Minimum direct gaps computed for crystals of space group I4_1/a

GPAW was used to calculate minimum direct gaps at the HSE06@PBE level for 7 crystals of space group I4_1/a, and the table reports the values obtained. Structures used in these calculations had been relaxed with PBE. The column for mean atomic mass is derived from the composition alone.

```
crystal,minimum direct gap (eV),mean atomic mass (u)
SnSiO4,3.503,35.13
NaIO4,3.955,35.65
LiIO4,4.306,32.97
KIO4,4.466,38.33
RbIO4,4.587,46.06
TaBiO4,4.983,75.65
CaZnF4,7.460,30.24
```

The values of mean atomic mass and minimum direct gap in the table are not related in a clear way.